### Calculated values of minimum direct gap and effective electron mass for crystals of space group Cm

The table lists the minimum direct gap and effective electron mass of 15 crystals of space group Cm, calculated with LDA in Quantum ESPRESSO 7.5. The mean atomic mass follows from the formula alone and does not depend on the calculations.

```
crystal       minimum direct gap (eV)  electron mass (mₑ)  mean atomic mass (u)
AlGa6InAs6P2                     0.55                0.05                    67
ScAlN2                           2.33                0.55                    25
Zn2Al3GaO8                       2.48                0.32                    29
Y2Sc4InN7                        0.92                0.32                    41
TiZnWO6                          2.63                1.51                    44
Y3AlGaIn3N8                      1.19                0.18                    51
Sc2Cd3SiO8                       1.25                0.30                    42
Cd6Te3SeS2                       0.35                0.06                   100
Al2Cd3SiO8                       1.19                0.29                    39
AlIn2As2P                        0.64                0.05                    73
SiGeN2O                          3.68                0.47                    29
Ga2Cd3SnO8                       0.52                0.16                    52
ScInN2                           1.47                0.25                    47
Al2GaInSe6                       1.22                0.20                    71
Al2Ga3InN6                       2.00                0.22                    38
```

Where the minimum direct gap is larger, the effective electron mass is usually larger too. Compared with Y2Sc4InN7, Al2Ga3InN6 has a larger minimum direct gap (2.00 eV against 0.92 eV) but a smaller effective electron mass (0.22 mₑ against 0.32 mₑ), contrary to the trend.